Each row holds one of 9 crystals of space group Immm. The columns give bulk modulus and volume per atom. The values come from calculations with PET-OMAD-S in UPET 0.3.1.

| crystal | bulk modulus (GPa) | volume per atom (Å³) |
|---|---|---|
| Ba2Hf2SiCl5 | 39.0 | 25.283 |
| Al8Ru3Os | 171.4 | 13.693 |
| Zr2Ti2NbN5 | 258.1 | 10.588 |
| Ca2AgPd2 | 69.8 | 21.168 |
| ZrHf2C3 | 223.6 | 12.405 |
| Rb6Te2Se | 13.4 | 47.104 |
| YGa2N3 | 190.6 | 11.182 |
| Ta2VC3 | 295.0 | 10.302 |
| TaVB4 | 259.3 | 8.420 |

At 47.104 Å³, Rb6Te2Se has the largest volume per atom in the table. At the other end stands TaVB4, with 8.420 Å³. The bulk modulus and the volume per atom tend to move in opposite directions in this table. The tendency fails for ZrHf2C3 and YGa2N3. The bulk modulus is 223.6 GPa for ZrHf2C3 and 190.6 GPa for YGa2N3. The volume per atom is 12.405 Å³ for ZrHf2C3 and 11.182 Å³ for YGa2N3, so that of ZrHf2C3 is larger.